### Calculated density and minimum optical phonon frequency for crystals of space group I4/mcm

This table covers 13 crystals of space group I4/mcm. Their density and minimum optical phonon frequency come from PET-OMAD-S calculations run in UPET 0.3.1.

| crystal | density (g/cm³) | min. optical phonon at Γ (cm⁻¹) |
|---|---|---|
| NaInSe2 | 4.987 | 54 |
| TlPbBr3 | 5.915 | −40 |
| Ta2Si | 13.649 | 97 |
| Hf2Rh | 13.538 | 67 |
| ZnSnTe2 | 7.109 | −100 |
| KInSe2 | 4.684 | 62 |
| SrB2C2 | 3.819 | 146 |
| Ta2Co | 15.465 | 96 |
| BaTe2 | 5.825 | −31 |
| GaTlSe2 | 7.085 | 17 |
| AlInSe2 | 5.200 | −109 |
| ZnPbS2 | 6.904 | −50 |
| LiInSe2 | 5.110 | −134 |

The density ranges from 3.819 g/cm³ for SrB2C2 to 15.465 g/cm³ for Ta2Co. In this table, the density and the minimum optical phonon frequency show no clear relation.

Negative values in the phonon table denote imaginary frequencies. They show that the structure is not stable in this form.